The table below lists 9 lithium interstitials with their maximum shift of a host atom and maximum gap near the Fermi level. All of these values come from PBEsol calculations run in the unnamed code.

| crystal | crystal structure | defect | max. shift of a host atom (Å) | max. gap near the Fermi level (eV) |
|---|---|---|---|---|
| SrTiO3 | I4/mcm | Li interstitial, cell of 41 atoms | 0.34 | 2.125 |
| ThO2 | Pnma | Li interstitial, cell of 25 atoms | 0.29 | 3.155 |
| Ga2O3 | R-3c | Li interstitial, cell of 41 atoms | 0.28 | 2.697 |
| In2CdTe4 | I-4 | Li interstitial, cell of 36 atoms | 0.27 | 0.774 |
| Pb7Te5S2 | R-3m | Li interstitial, cell of 43 atoms | 0.26 | 0.465 |
| SiO2 | P3_121 | Li interstitial, cell of 28 atoms | 0.17 | 5.465 |
| ZrO2 | P4_2/nmc | Li interstitial, cell of 49 atoms | 0.17 | 3.956 |
| ScInN2 | Pmn2_1 | Li interstitial, cell of 33 atoms | 0.13 | 1.517 |
| Si | diamond | Li interstitial, cell of 55 atoms | 0.08 | 0.451 |

Of all the crystals here, the Li interstitial in SrTiO3 has the largest maximum shift of a host atom, at 0.34 Å, and the Li interstitial in Si has the smallest, at 0.08 Å. In this table there is no clear connection between the maximum gap near the Fermi level and the maximum shift of a host atom.